For 8 crystals of space group Pmm2, the minimum direct gaps were calculated with WC in GPAW, and the table gathers the results. These calculations start from structures that had already been relaxed with PBE. The mean atomic mass column is read off the formula, not computed in the runs.

```
crystal    minimum direct gap (eV)  mean atomic mass (u)
Ta2O5                         2.59                    63
SrSn2PbO6                     1.66                    63
SrZr2PbO6                     3.28                    57
CaZr2PbO6                     3.21                    53
W3SeO12                       0.86                    51
ZrWO5                         1.69                    51
Ba2Ti2SO5                     1.73                    48
Nb2O5                         2.08                    38
```

W3SeO12 has the smallest minimum direct gap in the set, 0.86 eV, while that of SrZr2PbO6 is the largest, at 3.28 eV. In this table, mean atomic mass and minimum direct gap show no clear relation. Among the 3 crystals that contain zirconium, the mean minimum direct gap is 2.73 eV, compared with 1.78 eV among the others.